## Point defects in crystals that contain titanium, calculated defect formation energy and maximum shift of a host atom

Entries: 10 point defects in crystals that contain titanium. For each, defect formation energy and maximum shift of a host atom as calculated with PET-MAD-S 1.6 (UPET 0.3.1).

```
crystal,crystal structure,defect,defect formation energy (eV),max. shift of a host atom (Å)
TiOsP,P-62m,"P vacancy (next to 3 Os and 6 Ti), cell of 26 atoms",3.794,0.43
Ti5AlSb2,I4/mcm,"Al vacancy, cell of 31 atoms",3.108,0.05
ZrTi3Mo4Si8,C2,"Zr-on-Ti antisite (site 1 of 2), cell of 32 atoms",-0.058,0.11
TiNb2Mo2N5,P3m1,"Nb vacancy (site 2 of 2), cell of 39 atoms",0.813,0.08
TiTaMo4,Amm2,"Mo-on-Ta antisite, cell of 36 atoms",0.137,0.04
TiReGe,P-62m,"Ge-on-Ti antisite, cell of 27 atoms",3.312,0.16
TiB2,P6/mmm,"C interstitial, cell of 25 atoms",5.619,0.14
HfTi2N3,Immm,"Hf-on-Ti antisite, cell of 30 atoms",0.154,0.05
Ti6SiGe2,P-62m,"Ge vacancy, cell of 53 atoms",3.769,0.27
Ti2TaNbRu4,R-3m,"Nb-on-Ru antisite (next to 1 Nb, 3 Ta and 4 Ti), cell of 32 atoms",0.579,0.05
```

Of all entries, the P vacancy in TiOsP has the largest maximum shift of a host atom and the Mo-on-Ta antisite in TiTaMo4 the smallest (0.43 Å and 0.04 Å). In most rows a higher defect formation energy goes with a larger maximum shift of a host atom. Counterexample: defect formation energy of the Al vacancy in Ti5AlSb2 is higher than that of the Zr-on-Ti antisite in ZrTi3Mo4Si8 (3.108 eV, -0.058 eV), yet the maximum shift of a host atom of the Al vacancy in Ti5AlSb2 is smaller (0.05 Å, 0.11 Å). The defects are neutral. Their energies refer to atoms exchanged with the pure elements.